For 10 tantalum vacancies in crystals that contain oxygen, the outward shift of the neighbours and maximum shift of a host atom given below were calculated at the PBE level using the unnamed plane-wave code.

| crystal | crystal structure | defect | mean outward shift of neighbours (Å) | max. shift of a host atom (Å) |
|---|---|---|---|---|
| KTaO3 | cubic perovskite | Ta vacancy, cell of 39 atoms | 0.115 | 0.1 |
| LuScTa2O8 | C2 | Ta vacancy (site 2 of 2), cell of 23 atoms | 0.243 | 0.3 |
| TaNbAl2O8 | Pnc2 | Ta vacancy, cell of 47 atoms | 0.167 | 0.3 |
| YTaO4 | P2/c | Ta vacancy, cell of 23 atoms | 0.191 | 0.3 |
| ScTaO4 | C2/c | Ta vacancy, cell of 23 atoms | 0.306 | 0.4 |
| Ba2TaAlO6 | P4/mmm | Ta vacancy, cell of 39 atoms | 0.231 | 0.5 |
| Ta2O2F3 | C2/c | Ta vacancy, cell of 27 atoms | 0.184 | 0.5 |
| Li2TaNbO6 | R3 | Ta vacancy, cell of 39 atoms | 0.312 | 0.7 |
| Ta2O5 | Cmmm | Ta vacancy, +1.5% biaxial strain in the (001) plane, cell of 41 atoms | 0.176 | 0.9 |
| TaNbO5 | P2_1/m | Ta vacancy, cell of 27 atoms | -0.108 | 1.3 |

Of all entries, the outward shift of the neighbours is largest for the Ta vacancy in Li2TaNbO6, at 0.312 Å, and smallest for the Ta vacancy in TaNbO5, at -0.108 Å. No clear relation between outward shift of the neighbours and maximum shift of a host atom is evident in this table.